Using the unnamed code at the HISS level, I obtained the minimum direct gap, electron affinity and ionisation energy for 6 films with (101) faces, as tabulated below. Before these calculations, I relaxed the crystal structures with a different method, HSE06.

| crystal | crystal structure | film | minimum direct gap (eV) | electron affinity (eV) | ionisation energy (eV) |
|---|---|---|---|---|---|
| CaMoO4(101) | I4_1/a | 4.7 Å | 6.880 | 2.124 | 8.97 |
| CaWO4(101) | I4_1/a | 4.7 Å | 7.414 | 1.601 | 9.01 |
| SrB2C2(101) | I4/mcm | 8.9 Å | 1.423 | 2.760 | 4.18 |
| GeO2(101) | P4_12_12 | 8.2 Å | 6.328 | 4.252 | 10.55 |
| BeO(101) | P4_2/mnm | 4.6 Å | 7.785 | 1.259 | 9.04 |
| ScVO4(101) | I4_1/a | 8.8 Å | 5.222 | 2.992 | 8.11 |

The ionisation energy ranges from 4.18 eV for SrB2C2(101) to 10.55 eV for GeO2(101). A higher ionisation energy mostly goes along with a larger minimum direct gap in this set. An exception is found for GeO2(101) and CaWO4(101): the ionisation energy of GeO2(101) is higher (10.55 eV against 9.01 eV), yet its minimum direct gap is smaller (6.328 eV against 7.414 eV).